### Calculated change in volume per atom and maximum gap near the Fermi level for point defects in crystals that contain chlorine

Scope: 9 point defects in crystals that contain chlorine. Quantities: change in volume per atom and maximum gap near the Fermi level. All were calculated with PBEsol in VASP.

\begin{tabular}{lrrrr}
\hline
crystal & crystal structure & defect & change in volume (\%) & max. gap near the Fermi level (eV) \\
\hline
Cs3Sb2Cl9 & P321 & Se-doped, cell of 28 atoms & -0.40 & 1.603 \\
K2PtCl6 & Fm-3m & Cs-doped, cell of 36 atoms & 1.90 & 1.726 \\
Cu3AgBr2Cl2 & Pm & 25\% Te & 1.31 & 0.244 \\
Rb2PtCl6 & Fm-3m & 4.17\% Se & 0.14 & 0.576 \\
MgAg6Cl8 & Fm-3m & S-doped, cell of 30 atoms & 0.26 & 0.961 \\
Cs4ZnCl6 & Im-3m & S-doped, cell of 33 atoms & 0.33 & 3.042 \\
K2NaCl3 & P-3m1 & Rb-doped, cell of 24 atoms & 1.34 & 4.945 \\
AgCl & rock salt & Cs-doped, cell of 32 atoms & 9.57 & 0.995 \\
Na6BrClO2 & Fm-3m & S-doped, cell of 40 atoms & -0.21 & 2.118 \\
\hline
\end{tabular}

There is no clear trend between the maximum gap near the Fermi level and the change in volume per atom here. The change in volume per atom ranges from -0.40 % for Se-doped Cs3Sb2Cl9 to 9.57 % for Cs-doped AgCl. Mean change in volume per atom: 3.71 % for the 3 crystals that contain silver, 0.52 % for the rest.